# Films that contain magnesium: surface energy, band gap and mean nearest-neighbour distance

The table lists the surface energy, band gap and mean nearest-neighbour distance of 9 films that contain magnesium, calculated with LDA in the unnamed plane-wave code.

| crystal | crystal structure | film | surface energy (J/m²) | band gap (eV) | mean nearest-neighbour distance (Å) |
|---|---|---|---|---|---|
| MgV2O6(110) | C2/m | 12.7 Å | 0.89 | 2.53 | 1.727 |
| BaMg2(10-10) | P6_3/mmc | 5.6 Å | 0.56 | 0.00 | 3.219 |
| Mg2ZnCdO4(11-20) | P3m1 | 8.2 Å | 1.23 | 1.62 | 1.932 |
| Mg2CdHg2Te3S2(010) | Cm | 6.5 Å | 0.39 | 1.59 | 2.557 |
| MgCdS2(11-20) | P3m1 | 6.0 Å | 0.62 | 2.51 | 2.394 |
| MgSnN2(11-20) | R3m | 6.7 Å | 1.59 | 0.39 | 1.989 |
| MgSnTeS(11-20) | R3m | 6.1 Å | 0.46 | 1.37 | 2.609 |
| MgSiO3(11-20) | R-3 | 7.1 Å | 1.77 | 3.57 | 1.754 |
| Mg4SiGe(101) | P4/mmm | 7.2 Å | 0.69 | 0.59 | 2.676 |

Mean nearest-neighbour distance and surface energy broadly run against each other in this set, with a larger mean nearest-neighbour distance usually matched by a lower surface energy. The tendency does not hold for BaMg2(10-10) compared with Mg2CdHg2Te3S2(010). Although the mean nearest-neighbour distance of BaMg2(10-10) is larger, 3.219 Å as opposed to 2.557 Å, its surface energy of 0.56 J/m² is higher than the 0.39 J/m² of Mg2CdHg2Te3S2(010). A close agreement in mean nearest-neighbour distance between MgV2O6(110) (1.727 Å) and MgSiO3(11-20) (1.754 Å) is not reflected in their surface energy, which is 0.89 J/m² for MgV2O6(110) and 1.77 J/m² for MgSiO3(11-20). Averaged over the 3 crystals that contain sulfur, the surface energy is 0.49 J/m². For the remaining crystals the mean is 1.12 J/m².